We computed density and mean nearest-neighbour distance with MACE-MPA-0 in MACE 0.3.16 for 8 crystals of space group I4_1/a, and the table gives the results. The formula alone gives the mean atomic mass, so that column does not depend on the calculations.

```
crystal,mean atomic mass (u),density (g/cm³),mean nearest-neighbour distance (Å)
ZrSiO4,31,4.9,1.75
CaWO4,48,5.8,1.94
Li4HN,7,1.2,1.95
SrWO4,56,6.0,1.96
BaWO4,64,6.0,1.98
TaBiO4,76,9.2,1.99
ZrHfO4,56,8.0,2.06
CaAu2O4,71,8.7,2.10
```

If you compare crystals two at a time, the one with the higher density mostly also has the larger mean nearest-neighbour distance. Look at ZrSiO4 and Li4HN to see that the rule is not strict: ZrSiO4 has a higher density (4.9 g/cm³ against 1.2 g/cm³), but a smaller mean nearest-neighbour distance (1.75 Å against 1.95 Å). The largest mean nearest-neighbour distance in the table belongs to CaAu2O4 (2.10 Å), the smallest to ZrSiO4 (1.75 Å).